### Calculated maximum shift of a host atom and maximum gap near the Fermi level for copper interstitials

The table lists the maximum shift of a host atom and maximum gap near the Fermi level of 9 copper interstitials, calculated with PBEsol in VASP.

| crystal | crystal structure | defect | max. shift of a host atom (Å) | max. gap near the Fermi level (eV) |
|---|---|---|---|---|
| Al2GaN3 | Cm | Cu interstitial, cell of 25 atoms | 0.15 | 2.5 |
| AlGa5N6 | P3m1 | Cu interstitial, cell of 49 atoms | 0.14 | 1.9 |
| AlGa4As5 | Imm2 | Cu interstitial, cell of 31 atoms | 0.13 | 0.6 |
| NaBr | rock salt | Cu interstitial, cell of 33 atoms | 0.30 | 2.7 |
| Al2Ga3InN6 | Pm | Cu interstitial, cell of 25 atoms | 0.17 | 1.2 |
| Ba2BrClF2 | P4mm | Cu interstitial, cell of 25 atoms | 0.17 | 2.4 |
| AlAs | wurtzite | Cu interstitial, cell of 37 atoms | 0.07 | 0.8 |
| K2BrCl | R-3m | Cu interstitial, cell of 29 atoms | 0.31 | 2.6 |
| Zr3Si3N8 | R3 | Cu interstitial, cell of 29 atoms | 0.28 | 2.2 |

The maximum gap near the Fermi level is largest for the Cu interstitial in NaBr (2.7 eV) and smallest for the Cu interstitial in AlGa4As5 (0.6 eV). Crystals with a larger maximum gap near the Fermi level mostly have a larger maximum shift of a host atom. The Cu interstitial in Al2GaN3 runs against this: its maximum gap near the Fermi level is larger than that of the Cu interstitial in Zr3Si3N8 (2.5 eV against 2.2 eV), but its maximum shift of a host atom is smaller (0.15 Å against 0.28 Å). Averaged over the 5 crystals that contain aluminium, the maximum gap near the Fermi level is 1.4 eV. The remaining crystals average 2.5 eV.